**Computed effective electron mass, volume per atom and density for a set of crystals of three elements**

All entries in the table below, the effective electron mass, volume per atom and density of 13 crystals of three elements, are results of calculations with rev-vdW-DF2 performed in VASP.

```
crystal            electron mass (mₑ)  volume per atom (Å³)  density (g/cm³)
TiPt2S6 (P-31m)                  1.33                  19.3              6.0
GaB5N6 (P-62m)                   0.98                   9.6              3.0
Sn3SO6 (Cmcm)                    0.75                  17.0              4.7
CaSn3O4 (Cm)                     0.61                  17.2              5.6
MgGeO2 (C2/m)                    0.54                  12.2              4.4
MgPbO2 (P4/nmm)                  0.40                  18.3              6.0
KAsO2 (R-3m)                     0.37                  14.4              4.2
ZnGeO2 (Cmc2_1)                  0.35                  11.9              5.9
Ge4Se3S (Pc)                     0.24                  22.9              5.1
Sn2PF (Pmn2_1)                   0.21                  24.0              5.0
Sn2SeS (Pmn2_1)                  0.17                  25.9              5.6
Ge2Bi2Se5 (P-3m1)                0.14                  26.1              6.8
In3Se2S (Cm)                     0.08                  28.8              5.1
```

On the whole, the effective electron mass is smaller in crystals whose volume per atom is larger, although not in every case. The tendency breaks down for TiPt2S6 and ZnGeO2: TiPt2S6 has the larger volume per atom of the two (19.3 Å³ against 11.9 Å³), yet its effective electron mass (1.33 mₑ) is larger than that of ZnGeO2 (0.35 mₑ).